**A worked example: volume per atom, Poisson's ratio and shear modulus in crystals that contain phosphorus**

We calculated the volume per atom, Poisson's ratio and shear modulus of 7 crystals that contain phosphorus with r2SCAN+D3(BJ), running the calculations in VASP 6.6.1. The table gathers the results.

| crystal | volume per atom (Å³) | Poisson's ratio | shear modulus (GPa) |
|---|---|---|---|
| Al4Ga2Sb3As2P (Pm) | 25.16 | 0.25 | 39.2 |
| CdPSe3 (R-3) | 24.68 | 0.26 | 16.4 |
| Ga3SbAsP (Imm2) | 23.43 | 0.27 | 38.6 |
| AlGaIn2P4 (P3m1) | 22.67 | 0.28 | 41.9 |
| Ga3As2P (Imm2) | 21.57 | 0.24 | 52.0 |
| AlP (zinc blende) | 20.23 | 0.26 | 52.2 |
| AsP (R3m) | 18.74 | 0.17 | 47.1 |

Sort the rows by shear modulus and the volume per atom mostly drops as you go, so a higher shear modulus usually means a smaller volume per atom. Not every pair follows this rule. Al4Ga2Sb3As2P has a higher shear modulus than CdPSe3 (39.2 GPa against 16.4 GPa), yet its volume per atom is larger: 25.16 Å³ against 24.68 Å³. Scanning the shear modulus column, you will find the largest value for AlP, at 52.2 GPa, and the smallest for CdPSe3, at 16.4 GPa.